Crystals of space group Pm and their computed density, mean nearest-neighbour distance and band gap

The density, mean nearest-neighbour distance and band gap shown in the table for 12 crystals of space group Pm are not measured but computed, using PBEsol as implemented in ABINIT 10.8.3.

| crystal | density (g/cm³) | mean nearest-neighbour distance (Å) | band gap (eV) |
|---|---|---|---|
| Li4H8BrCl3O4 | 2.13 | 1.430 | 5.07 |
| Li4H8Br3ClO4 | 2.61 | 1.450 | 4.55 |
| K2PNO6 | 2.12 | 1.627 | 3.04 |
| RbNaH2O2 | 2.50 | 1.481 | 2.60 |
| Si2GeSnO8 | 5.61 | 1.832 | 2.29 |
| Rb3NaLi4O4 | 3.27 | 2.145 | 2.28 |
| MgZn3O4 | 5.00 | 1.968 | 1.22 |
| AlGa3As2P2 | 4.34 | 2.381 | 1.21 |
| In4SeS3 | 5.54 | 2.543 | 0.66 |
| Al3GaSbAs2P | 3.98 | 2.443 | 0.57 |
| Zn3CdTe2Se2 | 5.68 | 2.518 | 0.55 |
| Ti7IrSi8 | 5.43 | 2.469 | 0.00 |

The density ranges from 2.12 g/cm³ for K2PNO6 up to 5.68 g/cm³ for Zn3CdTe2Se2, so these two crystals mark the lowest and the highest density in the table. On the whole, the density and the mean nearest-neighbour distance rise together: where the density is higher, the mean nearest-neighbour distance is mostly larger too, with some exceptions. A counterexample is provided by Si2GeSnO8, whose density of 5.61 g/cm³ is higher than the 3.98 g/cm³ of Al3GaSbAs2P, while its mean nearest-neighbour distance (1.832 Å) is nevertheless smaller than the 2.443 Å of Al3GaSbAs2P. Although Si2GeSnO8 and Zn3CdTe2Se2 hardly differ in density (5.61 g/cm³ and 5.68 g/cm³), they are clearly apart in mean nearest-neighbour distance, the values being 1.832 Å for Si2GeSnO8 and 2.518 Å for Zn3CdTe2Se2. Among the crystals in the table, 3 contain hydrogen. Their mean density is 2.41 g/cm³, whereas the mean for the others is 4.55 g/cm³.